### Electron affinity, minimum direct gap, surface energy and ionisation energy of films that contain silicon

We calculated the electron affinity, minimum direct gap, surface energy and ionisation energy of 9 films that contain silicon with PBE, using GPAW. The results are listed below.

| crystal | crystal structure | film | electron affinity (eV) | minimum direct gap (eV) | surface energy (J/m²) | ionisation energy (eV) |
|---|---|---|---|---|---|---|
| ZnSiP2(110) | I-42d | 5.7 Å | 5.1 | 0.3 | 0.85 | 5.489 |
| TiSiO4(010) | Cmmm | 15.9 Å | 6.7 | 0.8 | 1.03 | 7.489 |
| TiSiC2(11-20) | P3m1 | 8.1 Å | 3.3 | 1.0 | 1.85 | 4.318 |
| ZnSiO3(100) | C2/m | 17.8 Å | 4.9 | 1.3 | 1.56 | 6.276 |
| ZnSiN2(11-20) | R3m | 6.2 Å | 4.2 | 1.5 | 1.04 | 5.634 |
| ZnAg2SiSe4(100) | I-4 | 6.0 Å | 4.0 | 1.8 | 0.34 | 5.636 |
| SiS2(110) | I-42d | 14.0 Å | 4.3 | 2.5 | 0.56 | 6.776 |
| SiCO4(110) | C222_1 | 13.5 Å | 5.5 | 3.2 | 0.03 | 8.634 |
| SiO2(100) | I4_1/amd | 3.5 Å | 3.1 | 5.1 | 0.76 | 8.059 |

Of all entries, SiO2(100) has the largest minimum direct gap (5.1 eV) and ZnSiP2(110) the smallest minimum direct gap (0.3 eV). Crystals with a higher ionisation energy mostly have a larger minimum direct gap as well. TiSiO4(010) and ZnSiN2(11-20) run counter to this tendency. The ionisation energy of TiSiO4(010) (7.489 eV) exceeds that of ZnSiN2(11-20) (5.634 eV), whereas the minimum direct gap of TiSiO4(010) (0.8 eV) is smaller than that of ZnSiN2(11-20) (1.5 eV). Averaged over the 4 crystals that contain zinc, the minimum direct gap is 1.2 eV. For the rest it is 2.5 eV.